**Formation energy and volume per atom of crystals of space group P3m1**

For 11 crystals of space group P3m1, the formation energy and volume per atom were computed at the PET-OMAD-S level in UPET 0.3.1 and are listed here.

```
crystal       formation energy (eV/atom)  volume per atom (Å³)
GaInBN3                           -0.151                10.842
ScGa3In2N6                        -0.535                13.216
AlW                                0.126                15.530
Be5CdSe6                          -0.704                18.533
Zn2Hg2P2BrCl                      -0.300                24.276
Ba3AsPS8                          -1.200                25.384
In2AsP                            -0.192                26.795
BeGeBi2                            0.284                27.647
AlIn2Sb2As                        -0.115                30.479
Cd4Te3Se                          -0.412                32.675
Pb2SeS                            -0.406                33.251
```

The largest volume per atom in the table was found for Pb2SeS, at 33.251 Å³. The smallest volume per atom was that of GaInBN3, at 10.842 Å³. The formation energy did not follow the volume per atom in any clear way here.